Calculated band gaps for crystals that contain oxygen

For 13 crystals that contain oxygen we have calculated the band gaps with RPBE, and the runs were done in SIESTA. The results are tabulated below. The geometries used here come from an earlier relaxation with PBE. The mean atomic mass given in the table is simply taken from the formula of each crystal.

```
crystal,structure,band gap (eV),mean atomic mass (u)
Lu3NbO7,Cmcm,2.64,66.35
LaSbO3,P2_1/m,2.05,61.73
LaGa2BiO6,P4/mmm,2.55,58.33
Ba2SrSn3O9,P4/mmm,0.48,57.49
LaCrSO2,P4/mmm,0.00,50.99
Sr2ZrSnO6,P4/mmm,2.26,48.12
ScInCdO4,R3m,1.34,48.03
SrRuO3,I4/mcm,0.00,47.34
Zn4CuO5,I-4m2,0.00,40.51
LaBO3,P2_1/m,4.09,39.54
Li2TaNbO6,R-3,2.73,38.37
LaYAl2O6,P4/mmm,3.19,37.78
TiNbO4,I-4m2,0.00,34.13
```

Sr2ZrSnO6 and SrRuO3 have almost the same mean atomic mass (48.12 u and 47.34 u), yet their values of band gap differ clearly: 2.26 eV against 0.00 eV. Sorting by mean atomic mass does not bring the band gap into any recognisable order here. These results do not establish that each crystal can be made. Some have only ever been proposed on paper.